We report here the density, elastic constant C11, elastic constant C12 and mean nearest-neighbour distance of 10 crystals of space group Pm-3m. Each value comes from a PET-MAD-S 1.6 calculation run in UPET.

| crystal | density (g/cm³) | C11 (GPa) | C12 (GPa) | mean nearest-neighbour distance (Å) |
|---|---|---|---|---|
| V4C | 5.80 | 248 | 174 | 2.14 |
| Nb4C3N | 7.76 | 528 | 101 | 2.24 |
| MgHf3N4 | 11.32 | 532 | 99 | 2.24 |
| Sc3ZrN4 | 5.10 | 455 | 89 | 2.26 |
| ZrHf3N4 | 12.05 | 520 | 78 | 2.27 |
| YSc3N | 3.98 | 74 | 76 | 2.51 |
| In | 6.89 | 84 | 21 | 3.02 |
| La3ScC | 5.36 | 77 | 19 | 2.86 |
| Bi | 10.07 | 120 | 10 | 3.25 |
| La3AlP | 4.62 | 130 | 5 | 3.00 |

When the crystals are compared pairwise, the one with the higher elastic constant C12 mostly has the smaller mean nearest-neighbour distance. Not every pair follows the rule. For In the elastic constant C12 is 21 GPa and for La3ScC it is 19 GPa, yet the mean nearest-neighbour distance of In (3.02 Å) is larger than that of La3ScC (2.86 Å). The mean nearest-neighbour distance ranges from 2.14 Å for V4C to 3.25 Å for Bi.